Computed distance to the site's neighbours and change in volume per atom for point defects in crystals that contain lead

In this table, 13 point defects in crystals that contain lead appear with their distance to the site's neighbours and change in volume per atom. None of the numbers were measured. All were calculated with PBEsol in the unnamed code.

```
crystal      crystal structure                      defect  mean distance to neighbours (Å)  change in volume (%)
Ti3PbO8                   Cmmm  In-doped, cell of 48 atoms                            2.143                 −0.40
SnPb3O6                    R-3                    16.7% In                            2.182                 −1.98
Si5Pb3                    Pmm2   P-doped, cell of 32 atoms                            2.479                  0.44
GePb2C                   P-4m2                       25% P                            2.675                 −0.95
Sn3PbSe4                 Pm-3m  Cu-doped, cell of 32 atoms                            2.774                 −2.82
Pb3SeS2                  P-3m1                    16.7% Sb                            2.861                 −1.71
Sn2PbSe2S                 P3m1                    12.5% Bi                            2.924                  0.69
Pb3Se2S                   Immm  Li-doped, cell of 30 atoms                            2.943                 −2.62
MgPbTeSe                   R3m  Ga-doped, cell of 28 atoms                            3.034                 −1.79
Sn2Pb4Te5Se               P3m1  Ge-doped, cell of 36 atoms                            3.049                 −1.23
SnPb3Se4                 Pm-3m                    12.5% Cl                            3.080                  0.45
Pb8Te4Se3S                C2/m                      25% Bi                            3.186                 −0.52
La5Pb3Cl              P6_3/mcm  Si-doped, cell of 36 atoms                            3.540                 −1.23
```

Of all entries, Sn2PbSe2S with 12.5% Bi has the largest change in volume per atom (0.69 %) and Cu-doped Sn3PbSe4 the smallest (−2.82 %). Sorting the entries by change in volume per atom does not put them in any recognisable order of distance to the site's neighbours.